# Maximum shift of a host atom, maximum gap near the Fermi level and defect formation energy of point defects in crystals that contain chlorine

This table reports the maximum shift of a host atom, maximum gap near the Fermi level and defect formation energy of 9 point defects in crystals that contain chlorine, calculated with PBEsol using VASP.

| crystal | crystal structure | defect | max. shift of a host atom (Å) | max. gap near the Fermi level (eV) | defect formation energy (eV) |
|---|---|---|---|---|---|
| Cu3TeS3Cl | R3m | Cu vacancy, cell of 31 atoms | 0.112 | 0.85 | 0.61 |
| LiCl | Immm | Xe interstitial, −2% biaxial strain in the (110) plane, cell of 33 atoms | 2.248 | 4.91 | 5.71 |
| LaCeCl6 | P-6 | Kr interstitial, cell of 25 atoms | 0.334 | 2.47 | 1.38 |
| Mg2NCl | R-3m | Mg interstitial, cell of 29 atoms | 1.646 | 1.79 | 6.48 |
| Cs2InAgCl6 | Fm-3m | Cs vacancy, cell of 29 atoms | 0.105 | 0.83 | 4.81 |
| CrH12IN4Cl2 | C2/m | I-on-Cl antisite, cell of 40 atoms | 0.492 | 2.03 | 1.08 |
| Li3Ag3BrCl5 | P3m1 | Li vacancy (site 1 of 3), cell of 35 atoms | 0.183 | 1.55 | 3.35 |
| CsTlICl | P4mm | Cs vacancy, cell of 31 atoms | 0.254 | 2.42 | 3.60 |
| K2PdCl4 | P4/mmm | K vacancy, cell of 27 atoms | 0.152 | 1.56 | 4.49 |

Among these crystals, the Xe interstitial in LiCl has the largest maximum gap near the Fermi level, 4.91 eV, and the Cs vacancy in Cs2InAgCl6 the smallest maximum gap near the Fermi level, 0.83 eV. Moving to entries with a larger maximum shift of a host atom, one usually finds that the maximum gap near the Fermi level is larger as well. Compared with the Kr interstitial in LaCeCl6, the Mg interstitial in Mg2NCl has a larger maximum shift of a host atom (1.646 Å vs. 0.334 Å) and still a smaller maximum gap near the Fermi level (1.79 eV vs. 2.47 eV), contrary to the trend. The defects are neutral, and their energies refer to atoms exchanged with the pure elements.